For 11 lutetium-doped crystals, substitution energy and change in volume per atom were calculated with PET-OMat-S using UPET. The results are given below.

| crystal | crystal structure | defect | substitution energy (eV) | change in volume (%) |
|---|---|---|---|---|
| Ba2ZrSnO6 | P4/mmm | Lu-doped, cell of 30 atoms | 0.27 | 0.070 |
| YAuGe | P6_3mc | Lu-doped, cell of 24 atoms | 0.22 | -0.558 |
| SrCaF4 | P4/mmm | Lu-doped, cell of 24 atoms | 1.74 | 0.253 |
| BaTiO3 | P4mm | Lu-doped, cell of 40 atoms | -0.78 | 0.019 |
| LaY3Se4 | Pm-3m | Lu-doped, cell of 32 atoms | 0.33 | -1.665 |
| GdCo5 | P6/mmm | Lu-doped, cell of 36 atoms | -0.35 | -0.607 |
| LaInPd2 | P6_3/mmc | Lu-doped, cell of 32 atoms | 0.07 | -1.320 |
| CsCaCl3 | Cmmm | Lu-doped, −1.5% biaxial strain in the (110) plane, cell of 30 atoms | 1.15 | -1.360 |
| LaAl2Ge2 | P-3m1 | Lu-doped, cell of 30 atoms | 0.78 | -1.596 |
| ThPt2 | cubic Laves | Lu-doped, cell of 24 atoms | -0.55 | -0.937 |
| CeMo2Si2C | Cmmm | Lu-doped, +1% biaxial strain in the (110) plane, cell of 24 atoms | 0.54 | -0.398 |

Within this set, substitution energy does not follow change in volume per atom in any clear way. The substitution energy ranges from -0.78 eV for Lu-doped BaTiO3 to 1.74 eV for Lu-doped SrCaF4. The defects are neutral, and their energies refer to atoms exchanged with the pure elements.